Calculations with HSE06 in the unnamed plane-wave code supply the Fermi velocity, volume per atom and density of states near the Fermi level of the 15 crystals of space group R-3m gathered in the following table.

\begin{tabular}{lrrr}
\hline
crystal & mean Fermi velocity (×10⁵ m/s) & volume per atom (Å³) & DOS within 0.2 eV of the Fermi level (states/eV per atom) \\
\hline
TaPd & 5.5 & 16.34 & 0.8 \\
InSb & 10.6 & 27.93 & 0.6 \\
VSiO2 & 4.5 & 9.40 & 0.5 \\
Zr2C & 5.0 & 17.16 & 0.4 \\
Sc2AsTe & 5.8 & 22.70 & 0.4 \\
ScVN2 & 4.5 & 9.59 & 0.3 \\
Zr2AlN & 5.7 & 16.25 & 0.3 \\
TaVC2 & 6.5 & 9.90 & 0.3 \\
ZrHfN2 & 9.6 & 11.72 & 0.3 \\
InCd2N & 6.8 & 19.05 & 0.2 \\
ZrTaC2 & 8.8 & 11.85 & 0.2 \\
HfTaC2 & 8.9 & 11.66 & 0.2 \\
Ti2AlC & 6.0 & 13.77 & 0.2 \\
LaHfN2 & 8.5 & 14.23 & 0.2 \\
YHfN2 & 10.3 & 12.80 & 0.2 \\
\hline
\end{tabular}

- Within this set, knowing the density of states near the Fermi level gives no clear indication of the volume per atom.
- For the 3 crystals that contain vanadium, the volume per atom averages 9.63 Å³, whereas the other crystals average 16.29 Å³.
- Between VSiO2 and InSb lies the full spread in volume per atom, from 9.40 Å³ to 27.93 Å³.